## A table of minimum direct gaps for crystals with the fluorite structure that contain fluorine

Here we have calculated the minimum direct gaps for 10 crystals with the fluorite structure that contain fluorine, using HSE06@PBE as the method and GPAW 26.7.0 as the program, and collected the results in a table. The geometry of each crystal was taken from a previous relaxation, which used PBE as its method. The mean atomic mass in the table is not a result of the calculations. It follows directly from the chemical formula.

```
crystal	minimum direct gap (eV)	mean atomic mass (u)
CaF2	9.48	26.0
SnF2	4.60	52.2
BeF2	9.50	15.7
SrF2	8.90	41.9
ZnF2	6.45	34.5
HgF2	2.96	79.5
PbF2	5.89	81.7
MgF2	8.96	20.8
CdF2	5.50	50.1
BaF2	8.73	58.4
```

The mean atomic mass and the minimum direct gap generally move in opposite directions here: where the mean atomic mass is higher, the minimum direct gap is usually smaller. The comparison of PbF2 with SnF2 goes against the trend. Although PbF2 has the higher mean atomic mass of the two, 81.7 u rather than 52.2 u, its minimum direct gap is larger: 5.89 eV against 4.60 eV.

The series ZnF2 6.45 eV, CdF2 5.50 eV, HgF2 2.96 eV, in which a single element moves down its group, shows a minimum direct gap that decreases step by step. If we sort the table by minimum direct gap, BeF2 comes out on top with 9.50 eV, and HgF2 sits at the bottom with 2.96 eV.